# Table of band gap and volume per atom for crystals of space group I4/mmm that contain oxygen

This table contains calculated band gap and volume per atom for 12 crystals of space group I4/mmm that contain oxygen. Method: LDA. Program: unnamed code.

| crystal | band gap (eV) | volume per atom (Å³) |
|---|---|---|
| SrCaHf4Sn2O12 | 2.78 | 13.54 |
| SrCaZr4Sn2O12 | 2.69 | 13.83 |
| BaO2 | 1.93 | 15.43 |
| SrCaTi4Pb2O12 | 1.92 | 11.47 |
| Ta2O5 | 1.59 | 18.45 |
| SrCaTi4Sn2O12 | 1.30 | 11.43 |
| Bi2SeO2 | 0.48 | 17.75 |
| Sr2Cu3Cl2O4 | 0.00 | 16.04 |
| P2SeO2 | 0.00 | 11.95 |
| Ca2Cu3Cl2O4 | 0.00 | 14.75 |
| Sb2SeO2 | 0.00 | 16.19 |
| SrCaNb4Sn2O12 | 0.00 | 12.70 |

The series SrCaTi4Sn2O12 1.30 eV, SrCaZr4Sn2O12 2.69 eV, SrCaHf4Sn2O12 2.78 eV shows the band gap rising at each step as the varied element moves down its group. No clear relation between band gap and volume per atom is seen in this table. Averaged over the 3 crystals that contain selenium, the band gap is 0.16 eV. Over the others it is 1.36 eV.